Calculations with r2SCAN, carried out in GPAW, give the effective electron mass and minimum direct gap of the 18 crystals of two elements listed below. Before these calculations, all structures were relaxed with r2SCAN+D3(BJ). Derived from the formula alone, the mean atomic mass is not a calculated result.

```
crystal            electron mass (mₑ)  minimum direct gap (eV)  mean atomic mass (u)
InTe (C2/m)                     0.162                      1.1                   121
GaTe (C2/m)                     0.237                      1.3                    99
HfSe2 (CdI2 type)               0.485                      1.8                   112
AlTe (C2/m)                     0.448                      2.0                    77
HfS2 (CdI2 type)                0.612                      2.2                    81
PtO2 (CdI2 type)                0.878                      2.3                    76
SeO2 (Aea2)                     1.278                      2.3                    37
AsI3 (R-3)                      0.695                      2.4                   114
PbO (P4/nmm)                    0.331                      2.7                   112
BiF5 (P6_3/mmc)                 0.699                      3.0                    51
BrF3 (Cmc2_1)                   1.444                      3.0                    34
SO2 (Aea2)                      2.413                      3.6                    21
BaO (P4/nmm)                    0.698                      4.0                    77
CdCl2 (R-3m)                    0.380                      4.3                    61
HfCl4 (P2/c)                    2.519                      4.4                    64
SbF5 (P6_3/mmc)                 0.760                      5.1                    36
AsF5 (P6_3/mmc)                 0.819                      5.8                    28
PF5 (P6_3/mmc)                  0.677                      8.6                    21
```

Of all the entries, HfCl4 reaches the largest effective electron mass and InTe the smallest effective electron mass, at 2.519 mₑ and 0.162 mₑ respectively. On the whole, a larger effective electron mass goes with a lower mean atomic mass in this table. HfCl4 and PF5 run against this tendency: the effective electron mass of HfCl4 is larger (2.519 mₑ against 0.677 mₑ), yet its mean atomic mass is higher (64 u against 21 u).